Calculated maximum shift of a host atom, outward shift of the neighbours and defect formation energy of point defects in crystals that contain nitrogen

For 13 point defects in crystals that contain nitrogen, the table gives maximum shift of a host atom, outward shift of the neighbours and defect formation energy. The values come from PBEsol calculations run in VASP.

| crystal | crystal structure | defect | max. shift of a host atom (Å) | mean outward shift of neighbours (Å) | defect formation energy (eV) |
|---|---|---|---|---|---|
| InAlN2 | P3m1 | Al vacancy (site 1 of 3), cell of 35 atoms | 0.50 | 0.431 | 7.99 |
| Zn2SiGeN4 | Pc | Ge-on-Zn antisite (site 2 of 2), cell of 32 atoms | 0.39 | 0.156 | 2.92 |
| Al4GaInN6 | P3m1 | Al vacancy (site 2 of 4), cell of 35 atoms | 0.33 | 0.233 | 9.40 |
| Sc3GaInN5 | Cm | Sc vacancy (site 3 of 3), cell of 29 atoms | 0.21 | 0.144 | 9.24 |
| HfTiCN | P4/mmm | Ti vacancy, −1% biaxial strain in the (001) plane, cell of 31 atoms | 0.16 | 0.106 | 5.96 |
| Y3Sc2InN6 | Pmm2 | N vacancy (site 4 of 6), cell of 23 atoms | 0.12 | 0.045 | 2.42 |
| B6PN5 | R3 | B-on-P antisite, cell of 48 atoms | 0.11 | −0.097 | 2.11 |
| Nb6C5N | P-31m | C vacancy (site 1 of 3), cell of 35 atoms | 0.11 | 0.057 | 0.43 |
| Ta2W2MoN5 | P3m1 | Ta vacancy (site 1 of 2), cell of 39 atoms | 0.10 | 0.054 | 0.85 |
| MgGeN2 | P3m1 | Mg vacancy, cell of 35 atoms | 0.07 | −0.004 | 6.23 |
| Nb4CN3 | P-3m1 | N vacancy (site 2 of 2), cell of 31 atoms | 0.05 | 0.004 | 2.92 |
| Sc2AlInN4 | R-3m | Sc-on-In antisite, cell of 32 atoms | 0.04 | −0.042 | −4.66 |
| Ba3LiN | P6_3/mmc | Li vacancy, cell of 29 atoms | 0.04 | 0.012 | 0.38 |

The largest outward shift of the neighbours in the table belongs to the Al vacancy in InAlN2, at 0.431 Å, and the smallest to the B-on-P antisite in B6PN5, at −0.097 Å. On the whole, maximum shift of a host atom follows outward shift of the neighbours: where the outward shift of the neighbours is larger, the maximum shift of a host atom tends to be larger. Compare the Li vacancy in Ba3LiN with the B-on-P antisite in B6PN5. The Li vacancy in Ba3LiN has the larger outward shift of the neighbours, 0.012 Å against −0.097 Å, and still its maximum shift of a host atom of 0.04 Å is smaller than the 0.11 Å of the B-on-P antisite in B6PN5. A mean outward shift of the neighbours of 0.207 Å holds for the 3 crystals that contain aluminium, against 0.048 Å for the rest. Each defect is neutral, and atoms added or removed are exchanged with the pure elements.